Crystals that contain lanthanum compared by Fermi velocities

We calculated the Fermi velocities for 9 crystals that contain lanthanum, using LDA in FLEUR, and collected the results in the table that follows. The starting point is a set of structures relaxed with PBEsol, a different method from the one behind these results. The mean atomic mass isn't a result of the calculations. It follows directly from the formula.

\begin{tabular}{lrr}
\hline
crystal & mean atomic mass (u) & mean Fermi velocity (×10⁵ m/s) \\
\hline
LaNi2 (P6/mmm) & 85 & 2.19 \\
LaAu2 (P6/mmm) & 178 & 4.52 \\
LaGaIn (P-6m2) & 108 & 4.80 \\
LaYCF (R3m) & 65 & 4.85 \\
LaH2 (fluorite) & 47 & 5.02 \\
LaSn3 (Cu3Au type) & 124 & 6.09 \\
LaTl3 (Cu3Au type) & 188 & 6.14 \\
LaSe (rock salt) & 109 & 6.70 \\
LaO (rock salt) & 77 & 7.04 \\
\hline
\end{tabular}

As far as this table goes, the mean atomic mass and the Fermi velocity have no clear connection. LaO comes out with the highest Fermi velocity in the table, 7.04 ×10⁵ m/s, while LaNi2 has the lowest, 2.19 ×10⁵ m/s.